**Table of mean nearest-neighbour distance and density: crystals that contain rhodium**

The table collects calculated mean nearest-neighbour distance and density for 14 crystals that contain rhodium. The method was PBE, and the program VASP. The mean atomic mass needs no calculation of this kind, since it follows from the formula alone.

```
crystal	structure	mean atomic mass (u)	mean nearest-neighbour distance (Å)	density (g/cm³)
Ag2RhRu	P4/mmm	105	2.7048	10.93
CoRh3	Cu3Au type	92	2.6706	11.33
Al2CoRh	Imm2	54	2.4958	7.10
CoRh	P4/nmm	81	2.5325	10.67
Al3CuPtRh	P4mm	74	2.6129	8.81
Fe3RhN	Pm-3m	57	2.0797	8.33
RhGe	Pnma	88	2.4924	9.40
LuMnRh2	Heusler	109	2.7703	11.05
TiAl2Rh	I4/mmm	51	2.6834	5.73
ScCoRh	Imma	69	2.5988	7.63
PtRhPb4	Cmme	188	2.9513	13.15
Al8PtRh2Ru	C2/m	60	2.5366	5.77
CdRh2Pb3	Fmm2	157	2.8790	11.78
Fe5Rh4Ir	P4/m	88	2.6020	10.76
```

There is a tendency for mean atomic mass and mean nearest-neighbour distance to go together: a higher mean atomic mass generally comes with a larger mean nearest-neighbour distance. Compare RhGe with TiAl2Rh. The mean atomic mass of RhGe is 88 u, that of TiAl2Rh 51 u, and yet the mean nearest-neighbour distance of RhGe (2.4924 Å) is smaller than that of TiAl2Rh (2.6834 Å). The largest mean nearest-neighbour distance in the table belongs to PtRhPb4, at 2.9513 Å, and the smallest to Fe3RhN, at 2.0797 Å.

As a rule, PBE overestimates volumes a little, so the resulting densities are a little too low.